**Calculated minimum direct gaps for crystals that contain tin**

The table below gives the minimum direct gaps of 7 crystals that contain tin, calculated with RPBE in PySCF. Note on method: the structures were relaxed with r2SCAN ahead of, and independently of, the calculations reported here. The mean atomic mass listed here requires no calculation beyond averaging the atomic masses in the formula.

| crystal | structure | minimum direct gap (eV) | mean atomic mass (u) |
|---|---|---|---|
| SrSnO3 | P6_3mc | 2.54 | 50.9 |
| SnPbO3 | cubic perovskite | 2.15 | 74.8 |
| SnS2 | I-42d | 2.08 | 60.9 |
| SiSn | zinc blende | 0.80 | 73.4 |
| SnPb2Te2Se | Cm | 0.34 | 144.5 |
| SrSnS3 | P6_3mc | 0.29 | 60.5 |
| SiSn | wurtzite | 0.28 | 73.4 |

No clear relationship between the mean atomic mass and the minimum direct gap emerges from this table.